Calculated values of volume per atom and formation energy for crystals that contain copper

The following table reports calculated volume per atom and formation energy for 14 crystals that contain copper, obtained with PBEsol in GPAW.

```
crystal,structure,volume per atom (Å³),formation energy (eV/atom)
CuSn3,P6_3/mmc,23.564,0.1479
In2Cu3Sb,Amm2,18.012,0.1297
CoNiCu2,Cm,10.923,0.0953
CuPd3,I4/mmm,13.899,-0.0521
MgCu,CsCl type,15.087,-0.0733
Cu6HS2Cl,C2,13.850,-0.1325
AlNiCuMo,P4mm,12.610,-0.1777
InCuTe2,R3m,29.332,-0.1879
InCu3O2,R-3m,15.359,-0.3954
Al3Cu2Ir,P4/mmm,13.128,-0.4308
In2CuS4,spinel,20.345,-0.4663
Al3CuIr,P3m1,15.247,-0.5677
SrMgCuP2,P3m1,20.474,-0.6563
CsCu2F3,Cmcm,16.451,-1.4666
```

Values of the formation energy span the interval between -1.4666 eV/atom, found for CsCu2F3, and 0.1479 eV/atom, found for CuSn3. The formation energy and the volume per atom vary largely independently of one another in the present data.